## Comparing volume per atom, density, density of states near the Fermi level and Fermi velocity in crystals that contain yttrium

The table below collects the volume per atom, density, density of states near the Fermi level and Fermi velocity for 8 crystals that contain yttrium, computed with PBE in ABINIT.

\begin{tabular}{lrrrrr}
\hline
crystal & structure & volume per atom (Å³) & density (g/cm³) & DOS within 0.2 eV of the Fermi level (states/eV per atom) & mean Fermi velocity (×10⁵ m/s) \\
\hline
LuYCuOs & F-43m & 19.685 & 10.92 & 0.6 & 5.49 \\
LuYZnOs & F-43m & 20.319 & 10.61 & 0.6 & 5.12 \\
YAg3 & Fm-3m & 20.816 & 8.23 & 0.6 & 6.04 \\
LuYMgOs & F-43m & 21.481 & 9.25 & 0.6 & 4.32 \\
YZn & CsCl type & 22.917 & 5.59 & 1.1 & 3.02 \\
YCd3 & Fm-3m & 23.298 & 7.59 & 0.3 & 8.18 \\
YNb & R-3m & 23.471 & 6.43 & 1.3 & 4.34 \\
YNb & CsCl type & 23.558 & 6.41 & 1.9 & 3.67 \\
\hline
\end{tabular}

If we look down the density column, LuYCuOs has the highest density, 10.92 g/cm³, while YZn has the lowest density, 5.59 g/cm³. Most of the time, the crystal with the higher density is the one with the smaller volume per atom. Take YNb (R-3m) and YZn, though. The density of YNb (R-3m) is higher, 6.43 g/cm³ to 5.59 g/cm³, but its volume per atom, at 23.471 Å³, is larger than the 22.917 Å³ of YZn. Even with the larger volume per atom, YNb (R-3m) comes out denser than YZn. Its atoms are heavier on average (91 u against 77 u), and with density being mean atomic mass over volume per atom, that is what does it. Here's one grouping: 3 crystals that contain osmium, with a mean density of 10.26 g/cm³, and the others, with a mean of 6.85 g/cm³.